Computed values of Young's modulus, bulk modulus and transverse speed of sound for crystals of space group Cm that contain phosphorus

The following table contains the Young's modulus, bulk modulus and transverse speed of sound of 13 crystals of space group Cm that contain phosphorus. All values are calculated, using GFN1-xTB in tblite.

```
crystal,Young's modulus (GPa),bulk modulus (GPa),transverse speed of sound (km/s)
Al5GaAs5P,78.00,65.7,2.789
Al4Ga4As3P5,88.31,65.0,3.104
Al5Ga2As6P,78.24,64.5,2.734
Al2Ga3InAs5P,68.63,57.0,2.375
AlGa3InAsP4,90.48,69.3,2.970
Al7AsP6,93.46,69.6,3.839
Ga5InAs3P3,84.94,65.5,2.677
Al2AsP,85.56,68.9,3.271
In2AsP,51.29,59.8,1.923
AlGa3In2AsP5,86.02,70.0,2.834
AlGa4InAs5P,73.04,62.0,2.402
Ga2AsP,84.32,62.8,2.741
Al2Ga2InAsP4,89.19,69.5,3.052
```

Of the crystals in the table, Al7AsP6 has the highest transverse speed of sound (3.839 km/s) and In2AsP the lowest (1.923 km/s). A higher transverse speed of sound generally goes together with a higher Young's modulus in this table. The tendency does not hold for Al5GaAs5P and Ga5InAs3P3. Although the transverse speed of sound of Al5GaAs5P is higher (2.789 km/s, compared with 2.677 km/s), its Young's modulus of 78.00 GPa is lower than the 84.94 GPa of Ga5InAs3P3. The calculations say nothing about whether all of these crystals can be made. Some of them have not been made and exist only as proposals.